**Computed mean nearest-neighbour distance and formation energy of crystals that contain copper**

The following table presents the mean nearest-neighbour distance and formation energy of 8 crystals that contain copper, as calculated with PBE using GPAW. The column for mean atomic mass is derived from the composition of each crystal rather than from the calculations.

```
crystal	structure	mean atomic mass (u)	mean nearest-neighbour distance (Å)	formation energy (eV/atom)
Cd4CuAg7	P-3m1	105.69	2.785	0.033
Ba2CuTeO2	P4/mmm	82.97	2.561	-1.662
InCu	P3m1	89.18	2.642	0.199
Al2CuPt	P3m1	78.15	2.561	-0.264
CuS2	Pnnm	42.56	2.185	-0.109
Zn4Cu4AsP3	P-43m	56.96	2.467	-0.067
CdCu6Cl8	Fm-3m	51.82	2.597	-0.414
CoCuAs2P2	P-1	55.71	2.294	-0.148
```

A larger mean nearest-neighbour distance is, for the most part, accompanied by a higher mean atomic mass. CdCu6Cl8 and Zn4Cu4AsP3 do not follow the tendency. The mean nearest-neighbour distance is 2.597 Å for CdCu6Cl8 and 2.467 Å for Zn4Cu4AsP3, so larger for CdCu6Cl8, while the mean atomic mass of CdCu6Cl8 (51.82 u) is lower than that of Zn4Cu4AsP3 (56.96 u). The values of the mean nearest-neighbour distance span the interval between 2.185 Å, found for CuS2, and 2.785 Å, found for Cd4CuAg7.